The maximum atomic spin moments of crystals of two elements from calculations

For 16 crystals of two elements, we compute the maximum atomic spin moments with LAK, using VASP 6.6.1, and collect the results in the table below. Before these calculations, we relax the crystal structures with PBE. We obtain the mean atomic mass from the formula, not from the calculations.

```
crystal,structure,max. spin moment of an atom (μB),mean atomic mass (u)
TiZn2,P6_3/mmc,1.01,59.5
VO2,I4/m,1.11,27.6
NiPt3,Cu3Au type,1.17,161.0
TiCd2,P6_3/mmc,1.17,90.9
NiSe,rock salt,1.18,68.8
Cu2Ru,antifluorite,1.82,76.1
CoCu,WC type,1.99,61.2
CoAg,R-3m,2.10,83.4
CoPt,R-3m,2.11,127.0
YFe3,R-3m,2.69,64.1
MnN,I-4m2,2.87,34.5
Fe4C,Pm-3m,3.14,47.1
MnNi4,I4/mmm,3.68,57.9
MnTe2,Pa-3,3.91,103.4
MnO,R-3m,4.47,35.5
GdCo5,P6/mmm,6.51,75.3
```

GdCo5 has the largest maximum atomic spin moment in the table (6.51 μB), and TiZn2 has the smallest maximum atomic spin moment (1.01 μB). Sorting the crystals by maximum atomic spin moment does not bring the mean atomic mass into any clear order. NiPt3 and NiSe have nearly the same maximum atomic spin moment (1.17 μB and 1.18 μB), but their mean atomic masses differ clearly (161.0 u and 68.8 u). Taking the 4 crystals that contain manganese as one group, we obtain a mean maximum atomic spin moment of 3.73 μB. The other crystals give 2.17 μB.